Crystals of space group P-4m2 that contain phosphorus: transverse speed of sound and elastic constant C33

We calculated the transverse speed of sound and elastic constant C33 of 11 crystals of space group P-4m2 that contain phosphorus with GFN1-xTB, using tblite. The table shows the results.

```
crystal,transverse speed of sound (km/s),C33 (GPa)
B2PN,7.82,456.6
AlB3P4,5.52,237.4
Al4AsP3,3.63,100.3
Al3AsP2,3.52,99.7
Al2AsP,3.29,97.7
Al4As3P,2.93,94.5
AlInP2,2.86,90.2
AlGaIn2P4,2.78,96.9
AlIn3P4,2.52,88.7
GaInAsP,2.31,90.9
In3AsP2,1.99,81.6
```

As a tendency, the transverse speed of sound increases with the elastic constant C33, so crystals with a higher elastic constant C33 mostly show a higher transverse speed of sound. The tendency does not hold for AlGaIn2P4 and Al4As3P. Although the elastic constant C33 of AlGaIn2P4 is higher (96.9 GPa against 94.5 GPa), its transverse speed of sound is lower (2.78 km/s against 2.93 km/s). Grouping the crystals shows that the 5 which contain indium reach a mean transverse speed of sound of 2.49 km/s, against 4.45 km/s for the others. The transverse speed of sound ranges from 1.99 km/s for In3AsP2 to 7.82 km/s for B2PN.